This entry recorded the surface energy, mean nearest-neighbour distance and band gap of 16 films that contain cadmium. All values were calculated at the PBEsol level with VASP.

| crystal | crystal structure | film | surface energy (J/m²) | mean nearest-neighbour distance (Å) | band gap (eV) |
|---|---|---|---|---|---|
| In2Cd(001) | C2/m | 22.8 Å | 0.408 | 3.15 | 0.00 |
| Cs2MgCdBr6(10-10) | P-3m1 | 19.7 Å | 0.086 | 2.89 | 3.31 |
| CdAg3(100) | Pnnm | 5.0 Å | 0.921 | 2.84 | 0.00 |
| MgCdAg2(110) | Heusler | 4.7 Å | 0.901 | 2.82 | 0.00 |
| CdSb(001) | Pbca | 8.5 Å | 0.320 | 2.79 | 0.66 |
| CdAu(11-20) | R-3m | 6.0 Å | 0.813 | 2.74 | 0.00 |
| CdSe(110) | rock salt | 12.0 Å | 0.550 | 2.70 | 0.00 |
| Na2CdSnSe4(010) | C2/m | 4.0 Å | 0.202 | 2.65 | 2.07 |
| ZnCdTe2(11-20) | R3m | 8.9 Å | 0.265 | 2.64 | 1.60 |
| ZnCdPt2(110) | P4/mmm | 8.2 Å | 1.606 | 2.64 | 0.00 |
| Cd3Se2S(10-10) | P-3m1 | 6.8 Å | 0.592 | 2.53 | 0.44 |
| MgCd4Se4S(100) | Imm2 | 4.3 Å | 0.334 | 2.51 | 2.01 |
| ZnCd3Se2S2(11-20) | R3m | 6.2 Å | 0.358 | 2.45 | 1.73 |
| MgZnCd2S4(010) | Cm | 6.0 Å | 0.463 | 2.36 | 2.45 |
| MgZn3Cd2S6(10-10) | P31m | 5.9 Å | 0.435 | 2.31 | 2.52 |
| CaCdS2O8(010) | Amm2 | 3.5 Å | 0.346 | 1.63 | 3.20 |

For the 6 crystals that contain sulfur, the mean band gap came to 2.06 eV. The remaining crystals averaged 0.76 eV. A larger band gap mostly went together with a lower surface energy. An exception was MgZnCd2S4(010): its band gap of 2.45 eV was larger than the 0.66 eV of CdSb(001), yet its surface energy, 0.463 J/m², was higher than that of CdSb(001), 0.320 J/m².